PBEsol calculations performed in CP2K provide the minimum direct gap and elastic constant C11 of the 10 crystals that contain zinc collected here. Of the quantities in the table, the mean atomic mass alone is fixed by the formula and is not a calculated result.

```json
[
  {"crystal": "Zn4TeSeS2 (P3m1)", "minimum direct gap (eV)": 0.2, "C11 (GPa)": 104, "mean atomic mass (u)": 67},
  {"crystal": "Zn2SeO (P-4m2)", "minimum direct gap (eV)": 0.3, "C11 (GPa)": 157, "mean atomic mass (u)": 56},
  {"crystal": "LiZnAs (half-Heusler)", "minimum direct gap (eV)": 0.5, "C11 (GPa)": 108, "mean atomic mass (u)": 49},
  {"crystal": "LiZnP (half-Heusler)", "minimum direct gap (eV)": 1.5, "C11 (GPa)": 135, "mean atomic mass (u)": 34},
  {"crystal": "ZnO (zinc blende)", "minimum direct gap (eV)": 0.5, "C11 (GPa)": 169, "mean atomic mass (u)": 41},
  {"crystal": "ZnGeN2 (R-3m)", "minimum direct gap (eV)": 0.8, "C11 (GPa)": 415, "mean atomic mass (u)": 42},
  {"crystal": "LiZnN (half-Heusler)", "minimum direct gap (eV)": 0.6, "C11 (GPa)": 288, "mean atomic mass (u)": 29},
  {"crystal": "LiZnPTe4 (I-4)", "minimum direct gap (eV)": 0.7, "C11 (GPa)": 38, "mean atomic mass (u)": 88},
  {"crystal": "ZnCd4Te5 (R3m)", "minimum direct gap (eV)": 0.5, "C11 (GPa)": 68, "mean atomic mass (u)": 115},
  {"crystal": "LiZnPSe4 (I-4)", "minimum direct gap (eV)": 1.7, "C11 (GPa)": 44, "mean atomic mass (u)": 60}
]
```

A higher mean atomic mass is, for most entries, accompanied by a lower elastic constant C11. Compared with LiZnP, ZnGeN2 combines a higher mean atomic mass (42 u versus 34 u) with a higher elastic constant C11 (415 GPa versus 135 GPa), contrary to the tendency stated above. In the series LiZnN 288 GPa, LiZnP 135 GPa, LiZnAs 108 GPa, in which a single element is replaced by those below it in the same group, the elastic constant C11 decreases at every step. For the crystals that contain tellurium, 3 in number, the elastic constant C11 averages 70 GPa. The others average 188 GPa.